Calculated defect formation energy and density of states near the Fermi level for 12 point defects in crystals that contain nitrogen are tabulated here. Method: PBEsol, program: Quantum ESPRESSO.

\begin{tabular}{lrrrr}
\hline
crystal & crystal structure & defect & defect formation energy (eV) & DOS within 0.4 eV of the Fermi level (states/eV per atom) \\
\hline
Zr2HfNb3N6 & Amm2 & Hf-on-Nb antisite (site 1 of 3), cell of 24 atoms & -1.16 & 0.32 \\
AlBAsN & Cm & Al vacancy, cell of 35 atoms & -0.38 & 0.15 \\
WMoN2 & P-6m2 & Mo vacancy, cell of 31 atoms & -0.34 & 0.48 \\
Ta5NbC3N3 & Imm2 & C-on-N antisite (next to 5 Ta), cell of 36 atoms & 2.62 & 0.35 \\
ZrHfN2 & P4/nmm & Zr vacancy, cell of 31 atoms & 3.10 & 0.26 \\
TaNbCN & P3m1 & Nb vacancy, cell of 35 atoms & 3.59 & 0.51 \\
Ta4NbN5 & P-6m2 & Ta vacancy (site 2 of 2), cell of 39 atoms & 3.97 & 0.21 \\
TaN & P-62m & Ta vacancy (6-fold site), cell of 35 atoms & 4.08 & 0.20 \\
Al4PN3 & P3m1 & N vacancy (site 1 of 3), cell of 31 atoms & 4.35 & 0.14 \\
ScZr2InN4 & R3m & In-on-Zr antisite (site 1 of 2), cell of 32 atoms & 5.54 & 0.18 \\
Ti2CN & Pmmn & Ti vacancy (next to 2 C and 4 N), cell of 31 atoms & 5.94 & 0.22 \\
Zr2Hf2CN2 & R3m & Hf interstitial, cell of 29 atoms & 6.66 & 0.35 \\
\hline
\end{tabular}

Knowing the defect formation energy of a crystal here says little about its density of states near the Fermi level. The 4 crystals that contain carbon have a mean density of states near the Fermi level of 0.36 states/eV per atom. The others average 0.24 states/eV per atom. The defect energies assume neutral defects and atoms exchanged with the pure elements.